Films that contain zinc, band gap and ionisation energy

Below are band gap and ionisation energy for 11 films that contain zinc. The values were computed with PBE, using VASP.

| crystal | crystal structure | film | band gap (eV) | ionisation energy (eV) |
|---|---|---|---|---|
| MgZn4S5(11-20) | R3m | 5.8 Å | 2.725 | 6.2 |
| Zn4BeSe5(100) | I-4m2 | 4.0 Å | 2.496 | 5.8 |
| ZnBeSe2(11-20) | P3m1 | 5.8 Å | 2.408 | 6.0 |
| Zn3SO2(110) | Cmc2_1 | 5.2 Å | 1.988 | 6.3 |
| ZnBe3TeSe2S(010) | Cm | 7.6 Å | 1.944 | 6.0 |
| ZnHgS2(11-20) | P3m1 | 8.0 Å | 1.500 | 5.9 |
| Mg2Zn3O5(100) | C2/m | 6.8 Å | 1.308 | 5.2 |
| Zn2BeHg2Te5(11-20) | R3m | 6.6 Å | 1.244 | 5.2 |
| ZnGeN2(100) | Pna2_1 | 11.0 Å | 1.025 | 5.5 |
| ZnSb(100) | Pbca | 9.4 Å | 0.808 | 4.8 |
| Ba3ZnP2S(110) | P4/mmm | 6.6 Å | 0.757 | 3.3 |

Band gap and ionisation energy tend to rise together: where band gap is larger, ionisation energy is mostly higher. The tendency does not hold for Zn4BeSe5(100) and ZnBe3TeSe2S(010). Although the band gap of Zn4BeSe5(100) (2.496 eV) is larger than that of ZnBe3TeSe2S(010) (1.944 eV), its ionisation energy (5.8 eV) is lower than that of ZnBe3TeSe2S(010) (6.0 eV). Of the crystals listed, Zn3SO2(110) has the highest ionisation energy and Ba3ZnP2S(110) the lowest.